**Results on lattice parameter c and volume per atom for crystals of space group Imma that contain molybdenum**

Calculations with UPET at the PET-OMAD-S level have now been completed for 7 crystals of space group Imma that contain molybdenum, and the table gives their lattice parameter c and volume per atom.

| crystal | c (Å) | volume per atom (Å³) |
|---|---|---|
| MoSe3 | 5.7269 | 21.895 |
| ZrWMo | 7.5593 | 17.976 |
| TiTaMo | 7.2650 | 16.453 |
| TiMoN | 7.9711 | 11.753 |
| WMoO6 | 7.9453 | 13.947 |
| MoS3 | 5.3493 | 18.492 |
| TiVMo | 7.0610 | 15.455 |

Among these crystals, TiMoN has the largest lattice parameter c (7.9711 Å) and MoS3 the smallest (5.3493 Å). In general, the lattice parameter c is smaller where the volume per atom is larger, with some exceptions. Against this trend, ZrWMo has a larger volume per atom than TiVMo (17.976 Å³ and 15.455 Å³), but its lattice parameter c of 7.5593 Å is larger than the 7.0610 Å of TiVMo.